The following values of effective electron mass, density and band gap were calculated for 15 crystals that contain barium with PBEsol, using VASP.

| crystal | structure | electron mass (mₑ) | density (g/cm³) | band gap (eV) |
|---|---|---|---|---|
| Ba2Na3SrP3 | Amm2 | 0.3 | 3.613 | 0.96 |
| BaLi2O2 | I4_1/amd | 0.4 | 3.931 | 2.76 |
| BaMg2F6 | P-3m1 | 0.5 | 4.176 | 5.67 |
| Ba2SrNb2O8 | R-3m | 0.4 | 5.204 | 4.38 |
| Ba2TeSeO6 | Pm | 1.4 | 5.445 | 3.08 |
| Ba4BiPO | I4mm | 0.2 | 5.662 | 0.47 |
| Ba2WMoO8 | I-4 | 1.9 | 5.761 | 4.12 |
| Ba2BiSbCl2O4 | Amm2 | 0.7 | 5.906 | 2.95 |
| BaScNbSnO6 | R3m | 1.0 | 5.933 | 2.11 |
| Ba3Ti2SnO9 | Cmm2 | 1.1 | 6.417 | 2.40 |
| Ba3SrSn2O8 | Amm2 | 0.4 | 6.463 | 2.79 |
| BaLa2HfO6 | R32 | 0.5 | 6.618 | 2.28 |
| Ba3TiSn2O9 | P4/mmm | 0.3 | 6.879 | 1.56 |
| Ba3HfGeO7 | I4mm | 0.6 | 7.369 | 2.48 |
| BaCaHf2O6 | I-42m | 1.0 | 7.752 | 4.08 |

BaCaHf2O6 shows the highest density, 7.752 g/cm³, while Ba2Na3SrP3 shows the lowest density, 3.613 g/cm³. In these data, the effective electron mass gives no clear indication of the density. The mean density is 7.246 g/cm³ among the 3 crystals that contain hafnium and 5.449 g/cm³ among the others. PBEsol tends to give band gaps that are smaller than those measured.